Using VASP 6.6.1 with PBEsol, we calculated the mean nearest-neighbour distance, minimum direct gap and density of 7 crystals that contain lanthanum, and the results are collected in the table.

```
crystal             mean nearest-neighbour distance (Å)  minimum direct gap (eV)  density (g/cm³)
LaCuTe2 (R-3m)                                    2.968                     1.07             6.88
LaAs (zinc blende)                                2.910                     1.33             4.68
LaCuS2 (P2_1/c)                                   2.442                     1.21             5.59
La2ReO5 (I4/m)                                    2.103                     1.04             7.67
CaLaScO4 (I4mm)                                   2.022                     2.35             4.75
La2AlGaO6 (R-3)                                   2.014                     4.35             6.95
NaLaCo4O8 (F-43m)                                 1.960                     0.99             5.82
```

Comparing density with mean nearest-neighbour distance across the entries reveals no clear pattern. At 2.968 Å, the mean nearest-neighbour distance of LaCuTe2 is the largest listed. NaLaCo4O8 sits at the other end with 1.960 Å.

Calculations of this kind do not show whether all of these crystals can be made. Some exist only on paper.